For 11 crystals that contain titanium, we calculated the density, transverse speed of sound, formation energy and elastic constant C12 with PET-OMat-S, using UPET 0.3.1. The results are given below. These calculations do not establish that every listed crystal can be made. Some are known only on paper.

```
crystal               density (g/cm³)  transverse speed of sound (km/s)  formation energy (eV/atom)  C12 (GPa)
Hf2Ti2C3N (R-3m)                  9.3                              4.28                     -1.1671        124
Hf2TiMoN4 (I4/mmm)               10.7                              3.21                     -1.3994        140
TiPd3 (Cu3Au type)               10.1                              2.91                     -0.6515        126
Hf3Ti3Al6C10 (P-3m1)              6.4                              4.77                     -0.5635        125
Ti2AlMo (Heusler)                 5.7                              2.87                     -0.3186        125
Sc5TiN6 (P-3m1)                   4.4                              5.97                     -1.9391         99
Ti2CuMo (Heusler)                 7.0                              2.79                     -0.1153        112
TiMo3 (P4/mmm)                    8.9                              2.36                     -0.0986        202
TiSiC2 (P-4m2)                    3.5                              3.78                     -0.0447         50
TiMoC (I4_1md)                    6.7                              2.82                     -0.4226        135
HfTiV2C2N2 (P4/mmm)               7.8                              4.79                     -0.9658        168
```

The transverse speed of sound mostly decreases as the formation energy increases. TiSiC2 departs from this trend. Its formation energy is higher than that of TiMoC (-0.0447 eV/atom against -0.4226 eV/atom), yet its transverse speed of sound is higher (3.78 km/s against 2.82 km/s). Sc5TiN6 has the highest transverse speed of sound in the table, and TiMo3 has the lowest transverse speed of sound. The mean transverse speed of sound is 2.81 km/s among the 5 crystals that contain molybdenum and 4.42 km/s among the rest.